The table below lists 9 films with (11-20) faces with their work function and mean nearest-neighbour distance. All values were calculated with PBEsol in SIESTA 5.4.2.

\begin{tabular}{lrrrr}
\hline
crystal & crystal structure & film & work function (eV) & mean nearest-neighbour distance (Å) \\
\hline
Y(11-20) & hcp & 3.6 Å & 2.042 & 3.37 \\
Ag(11-20) & R-3m & 8.6 Å & 4.074 & 2.81 \\
Ti2Ta(11-20) & – & 9 Å, Ta at the surface & 3.392 & 2.71 \\
Al3Ni(11-20) & R-3m & 4.3 Å & 4.160 & 2.51 \\
AlCu(11-20) & – & 8 Å, Al at the surface & 3.984 & 2.48 \\
Al2InNi3(11-20) & – & 8 Å, In at the surface & 4.063 & 2.44 \\
TiCu(11-20) & – & 8 Å, Ti at the surface & 2.662 & 2.43 \\
TlAuP2(11-20) & R3m & 8.1 Å & 5.173 & 2.43 \\
FeCoNi(11-20) & P3m1 & 4.9 Å & 3.928 & 2.36 \\
\hline
\end{tabular}

Looking at the work function column, the values range from 2.042 eV for Y(11-20) up to 5.173 eV for TlAuP2(11-20). There is no clear connection between the work function and the mean nearest-neighbour distance of these crystals.